**Computed data for point defects in crystals that contain nickel: density of states near the Fermi level and distance to the site's neighbours**

For 9 point defects in crystals that contain nickel, the table gives the density of states near the Fermi level and distance to the site's neighbours as calculated with PBEsol in the unnamed plane-wave code.

```json
[
  {"crystal": "NiPtSiGe", "crystal structure": "Pmn2_1", "defect": "Ga-doped, cell of 32 atoms", "DOS within 0.4 eV of the Fermi level (states/eV per atom)": 0.32, "mean distance to neighbours (Å)": 2.635},
  {"crystal": "NbNi3", "crystal structure": "Pmmn", "defect": "Fe-doped, cell of 32 atoms", "DOS within 0.4 eV of the Fermi level (states/eV per atom)": 0.72, "mean distance to neighbours (Å)": 2.522},
  {"crystal": "CoNiRu2", "crystal structure": "Pmmm", "defect": "12.5% Fe", "DOS within 0.4 eV of the Fermi level (states/eV per atom)": 1.32, "mean distance to neighbours (Å)": 2.541},
  {"crystal": "FeCoNi", "crystal structure": "Imm2", "defect": "Al-doped, cell of 27 atoms", "DOS within 0.4 eV of the Fermi level (states/eV per atom)": 1.14, "mean distance to neighbours (Å)": 2.513},
  {"crystal": "Ni7Pt", "crystal structure": "C2/m", "defect": "3.57% Pd", "DOS within 0.4 eV of the Fermi level (states/eV per atom)": 1.49, "mean distance to neighbours (Å)": 2.557},
  {"crystal": "ThNi2P2", "crystal structure": "P4/nmm", "defect": "12.5% Ba", "DOS within 0.4 eV of the Fermi level (states/eV per atom)": 0.42, "mean distance to neighbours (Å)": 3.137},
  {"crystal": "CaNi4O8", "crystal structure": "R-3m", "defect": "Pd-doped, cell of 26 atoms", "DOS within 0.4 eV of the Fermi level (states/eV per atom)": 0.50, "mean distance to neighbours (Å)": 1.978},
  {"crystal": "HfCoNiSi2", "crystal structure": "C2/m", "defect": "Zn-doped, cell of 30 atoms", "DOS within 0.4 eV of the Fermi level (states/eV per atom)": 0.56, "mean distance to neighbours (Å)": 2.341},
  {"crystal": "HfNi2Si2", "crystal structure": "I4/mmm", "defect": "Ag-doped, cell of 25 atoms", "DOS within 0.4 eV of the Fermi level (states/eV per atom)": 0.51, "mean distance to neighbours (Å)": 2.391}
]
```

Of all entries, ThNi2P2 with 12.5% Ba has the largest distance to the site's neighbours and Pd-doped CaNi4O8 the smallest distance to the site's neighbours, with 3.137 Å and 1.978 Å. The data show no clear connection between the distance to the site's neighbours and the density of states near the Fermi level. A pair with similar distance to the site's neighbours but clearly different density of states near the Fermi level is Fe-doped NbNi3 (2.522 Å, 0.72 states/eV per atom) and CoNiRu2 with 12.5% Fe (2.541 Å, 1.32 states/eV per atom).